## Crystals of two elements: formation energy, degree of spin polarisation near the Fermi level and maximum atomic spin moment

What follows is a table of formation energy, degree of spin polarisation near the Fermi level and maximum atomic spin moment for 9 crystals of two elements, computed with PBE in SIESTA.

| crystal | structure | formation energy (eV/atom) | degree of spin polarisation (%) | max. spin moment of an atom (μB) |
|---|---|---|---|---|
| FeCo4 | I4/mmm | 0.0141 | 67 | 2.605 |
| Co3Rh | Cu3Au type | 0.0547 | 57 | 1.776 |
| Co2Cu | I4/mcm | 0.4128 | 71 | 1.707 |
| Fe3Co2 | P4/mmm | -0.0811 | 37 | 2.836 |
| Ni2Pt | CdI2 type | 0.0007 | 77 | 0.748 |
| MnPd3 | I4/mmm | -0.2583 | 5 | 3.989 |
| FeNi3 | P-6m2 | -0.0115 | 71 | 2.564 |
| Co3Rh | P-6m2 | 0.0597 | 47 | 1.773 |
| Co3Ir | R-3m | 0.0752 | 40 | 1.744 |

The degree of spin polarisation near the Fermi level ranges from 5 % for MnPd3 up to 77 % for Ni2Pt. There is a tendency for a higher degree of spin polarisation near the Fermi level to go with a smaller maximum atomic spin moment. It is a tendency, not a strict rule. An example that does not fit is FeCo4, whose degree of spin polarisation near the Fermi level of 67 % is higher than the 40 % of Co3Ir, while its maximum atomic spin moment, at 2.605 μB, is larger than the 1.744 μB of Co3Ir.